Films that contain selenium: calculated electron affinity, ionisation energy and band gap

The table below lists the electron affinity, ionisation energy and band gap of 8 films that contain selenium, calculated with PBE in GPAW. The structures were not relaxed with the method used for these calculations. They come from an earlier relaxation with r2SCAN.

```
crystal          crystal structure    film  electron affinity (eV)  ionisation energy (eV)  band gap (eV)
SnPbTeSe(100)               P4/nmm   6.6 Å                     4.0                     4.3           0.33
MgCd2Te2Se(010)                 Cm   6.7 Å                     3.7                     5.5           1.84
Zn2BeSeS2(010)                Imm2  11.1 Å                     3.2                     5.8           2.67
SnSe(001)                rock salt   9.0 Å                     3.7                     4.0           0.30
Pb2SeS(11-20)                 R-3m   4.3 Å                     3.0                     4.6           1.61
TlSe(101)                   I4/mcm   5.4 Å                     4.3                     5.2           0.94
ZnCdSe2(11-20)                P3m1  10.3 Å                     4.1                     5.7           1.61
PbSe(110)                rock salt  13.2 Å                     3.5                     4.4           0.92
```

Crystals with a larger band gap tend to have a higher ionisation energy as well, though not without exceptions. Compare MgCd2Te2Se(010) and ZnCdSe2(11-20). The band gap of MgCd2Te2Se(010) (1.84 eV) is larger than that of ZnCdSe2(11-20) (1.61 eV), but the ionisation energy of MgCd2Te2Se(010) (5.5 eV) is lower than that of ZnCdSe2(11-20) (5.7 eV). At the two ends of the band gap range stand Zn2BeSeS2(010), at the top with 2.67 eV, and SnSe(001), at the bottom with 0.30 eV.